Table of calculated lattice parameter a, formation energy and density: crystals of space group P4mm that contain ruthenium

We calculate the lattice parameter a, formation energy and density of 14 crystals of space group P4mm that contain ruthenium with r2SCAN, using the unnamed code, and collect the values in the table below.

```
crystal	a (Å)	formation energy (eV/atom)	density (g/cm³)
NbCuPtRu	3.22	-0.35	12.81
TiIrRuW	3.04	-0.23	14.48
TiNbPtRu	2.95	-0.66	11.67
NbPtIrRu	2.75	-0.23	15.89
Ni2Ru2SiGe	3.53	-0.29	9.18
GaCoCuRu	2.93	0.06	9.86
PtIrRu3Si5	2.93	-0.45	10.65
NbAlPtRu	2.93	-0.71	11.58
TiCuAgRu	3.17	-0.14	9.12
TiPtRu3Si5	2.91	-0.52	8.64
Al3PtRhRu	3.03	-1.03	9.81
HfTi2RuN4	3.09	-1.32	8.77
AlCoCuRu	2.91	-0.09	8.49
TaNbRu2	3.05	-0.32	12.44
```

Ni2Ru2SiGe has the largest lattice parameter a in the table, at 3.53 Å, and NbPtIrRu the smallest, at 2.75 Å. In this table, the lattice parameter a and the formation energy show no clear relation. A close match in lattice parameter a (3.04 Å for TiIrRuW, 3.03 Å for Al3PtRhRu) comes with a clear difference in formation energy (-0.23 eV/atom for TiIrRuW, -1.03 eV/atom for Al3PtRhRu).